### A table of densities for crystals of space group I4/mmm

Listed in the table are the densities of 20 crystals of space group I4/mmm, computed with r2SCAN using the unnamed code. The mean atomic mass in the table is not a calculated result. It follows directly from the chemical formula.

| crystal | mean atomic mass (u) | density (g/cm³) |
|---|---|---|
| Mo | 96.0 | 9.93 |
| CaPd2Ge2 | 79.6 | 7.04 |
| Ta3N | 139.2 | 15.19 |
| Ti | 47.9 | 4.62 |
| Pb | 207.2 | 11.02 |
| MoGe2 | 80.4 | 8.88 |
| Ga | 69.7 | 6.49 |
| Yb2F | 121.7 | 8.96 |
| Sn | 118.7 | 7.26 |
| Cu | 63.5 | 9.19 |
| AlGa2N3 | 34.7 | 6.40 |
| AlO3 | 18.7 | 3.87 |
| Fe | 55.8 | 7.83 |
| Cl | 35.5 | 2.55 |
| BaAg2As2 | 100.6 | 7.09 |
| ScAl3 | 31.5 | 2.98 |
| Y2AlN3 | 41.1 | 5.24 |
| Ru | 101.1 | 11.10 |
| Al2Ru | 51.7 | 6.26 |
| Ga3Se | 72.0 | 5.89 |

Ta3N stands out with the highest density in the table (15.19 g/cm³), while the lowest density belongs to Cl (2.55 g/cm³). If you sort the table by density, you will find that a higher density generally means a higher mean atomic mass.

Cu and BaAg2As2 are an example that does not fit. Although the density of Cu is higher (9.19 g/cm³, versus 7.09 g/cm³ for BaAg2As2), its mean atomic mass is lower (63.5 u, versus 100.6 u). BaAg2As2 has the heavier atoms, yet it is less dense than Cu. The reason lies in the volume: an atom in BaAg2As2 takes up 23.55 Å³, one in Cu only 11.48 Å³. Since density is mean atomic mass over volume per atom, this difference in volume decides the comparison. Taking the mean density of the 5 crystals that contain aluminium gives 4.95 g/cm³, and the same mean for all the others gives 8.20 g/cm³.